The table below gives formation energy and density for 8 crystals of space group P4mm. All values were obtained from MACE-MPA-0 calculations carried out in MACE.

```
crystal     formation energy (eV/atom)  density (g/cm³)
Mn2AlGaSn2                     -0.0780            6.889
Al2CuRh                        -0.5015            6.555
Ta4BrN                         -0.3157           13.494
CoNiRu2Si8                     -0.3820            5.332
BaCaTi2O6                      -3.2264            4.755
ScHf3Al12                      -0.3918            5.522
ScBiO3                         -2.4397            6.563
Fe3CoPt                        -0.0872           11.034
```

The density ranges from 4.755 g/cm³ for BaCaTi2O6 to 13.494 g/cm³ for Ta4BrN. In general, the formation energy is higher where the density is higher, with some exceptions. ScBiO3 runs against this trend. Its density is higher than that of CoNiRu2Si8 (6.563 g/cm³ against 5.332 g/cm³), yet its formation energy is lower (-2.4397 eV/atom against -0.3820 eV/atom). The density hardly distinguishes Al2CuRh from ScBiO3, with 6.555 g/cm³ and 6.563 g/cm³. Their formation energies, however, are -0.5015 eV/atom and -2.4397 eV/atom.